**Table of density, density of states near the Fermi level, Debye temperature and Fermi velocity for crystals that contain titanium**

Calculations with LDA in Quantum ESPRESSO yield the density, density of states near the Fermi level, Debye temperature and Fermi velocity of 9 crystals that contain titanium, which the table collects.

```
crystal    structure  density (g/cm³)  DOS within 0.2 eV of the Fermi level (states/eV per atom)  elastic Debye temperature (K)  mean Fermi velocity (×10⁵ m/s)
TiRe       CsCl type            13.58                                                      0.689                         359.05                            6.77
Ti2PtW        P4/mmm            13.29                                                      0.603                         354.63                            4.04
TiRu       CsCl type             8.97                                                      0.260                         504.28                            7.52
TiTc       CsCl type             8.60                                                      0.790                         440.57                            6.30
TiAs       rock salt             6.22                                                      0.726                         447.29                            4.57
TiN        rock salt             5.66                                                      0.393                         964.06                            7.43
Ti2CN         P4/mmm             5.40                                                      0.303                        1002.68                            6.15
TiAlN2        P4/mmm             4.89                                                      0.251                        1034.30                            6.74
TiN      zinc blende             4.46                                                      0.429                         654.15                            5.11
```

- Crystals with a higher Debye temperature tend to have a lower density, though not without exception.
- The tendency does not hold for Ti2CN and TiN (zinc blende). Although Ti2CN has a higher Debye temperature (1002.68 K, compared with 654.15 K), its density is higher: 5.40 g/cm³ against 4.46 g/cm³.
- The Debye temperature ranges from 354.63 K for Ti2PtW to 1034.30 K for TiAlN2.
- Among the crystals, 4 contain nitrogen. Their Debye temperatures average 913.80 K, those of the others 421.16 K.